## Ionisation energy, mean nearest-neighbour distance and electron affinity of films that contain tin

Calculations with r2SCAN in GPAW 26.7.0 provide the ionisation energy, mean nearest-neighbour distance and electron affinity of the 8 films that contain tin compiled below.

| crystal | crystal structure | film | ionisation energy (eV) | mean nearest-neighbour distance (Å) | electron affinity (eV) |
|---|---|---|---|---|---|
| BaSnS2(010) | P2_1/c | 18.7 Å | 4.0 | 2.700 | 1.84 |
| SnPb2Te2Se(11-20) | P-3m1 | 8.9 Å | 4.7 | 2.912 | 3.72 |
| SnSe(110) | rock salt | 8.4 Å | 4.7 | 2.763 | 3.72 |
| GeSnTe2(010) | Cm | 10.7 Å | 4.8 | 2.791 | 4.09 |
| GeSnSe2(110) | Cmc2_1 | 12.5 Å | 4.9 | 2.609 | 3.61 |
| GeSnSeS(11-20) | R3m | 8.0 Å | 4.9 | 2.549 | 3.85 |
| MgSnAs2(110) | I-42d | 4.3 Å | 5.7 | 2.525 | 4.11 |
| Rb2SnCl6(111) | Fm-3m | 5.8 Å | 7.2 | 2.663 | 3.78 |

Among the entries, the largest mean nearest-neighbour distance belongs to SnPb2Te2Se(11-20), at 2.912 Å, and the smallest to MgSnAs2(110), at 2.525 Å. For the majority of entries, a larger mean nearest-neighbour distance is accompanied by a lower ionisation energy. Comparing GeSnTe2(010) with BaSnS2(010) gives a counterexample. The mean nearest-neighbour distance of GeSnTe2(010) (2.791 Å) exceeds that of BaSnS2(010) (2.700 Å), while the ionisation energy of GeSnTe2(010) (4.8 eV) is higher than that of BaSnS2(010) (4.0 eV).